### Computed values of band gap on the k-point mesh and volume per atom for crystals that contain manganese

For 13 crystals that contain manganese, the band gap on the k-point mesh and volume per atom were calculated with PBE+U in VASP 6.6.1, and the results are collected in the following table. Zero stands for any gap under 0.1 eV. No calculation enters the mean atomic mass, which is fixed by the formula of each crystal.

```
crystal     structure  gap on the k-point mesh (eV)  volume per atom (Å³)  mean atomic mass (u)
LiHf2MnF11         Cm                          5.06                  14.2                    42
Ba2MnOF6           Cc                          0.94                  15.5                    46
Ca2MnSn2O7    P-42_1m                          0.91                  17.5                    40
MnTeO3F        P2_1/c                          0.87                  14.0                    42
Cs3VMn2O8       P-3m1                          0.77                  17.8                    49
KMnPdF5          Imma                          0.52                  16.4                    37
MnInCu2F7        Imma                          0.29                  14.5                    39
BaNb2Mn2O9     Cmc2_1                          0.11                  13.8                    41
BaNbMn4O8        P4/m                          0.00                  13.0                    41
CsMn2InF10       Pmma                          0.00                  14.6                    39
LiMn2Cr3O8       R-3m                          0.00                  10.9                    29
LiMn11O17         R3m                          0.00                  13.5                    30
Mn3O4F2          Pnnm                          0.00                  11.1                    30
```

Crystals with a higher mean atomic mass tend to have a larger band gap on the k-point mesh as well. An exception is provided by BaNbMn4O8 and KMnPdF5. The mean atomic mass is higher for BaNbMn4O8, at 41 u compared with 37 u, yet the band gap on the k-point mesh of BaNbMn4O8 is smaller, at 0.00 eV compared with 0.52 eV.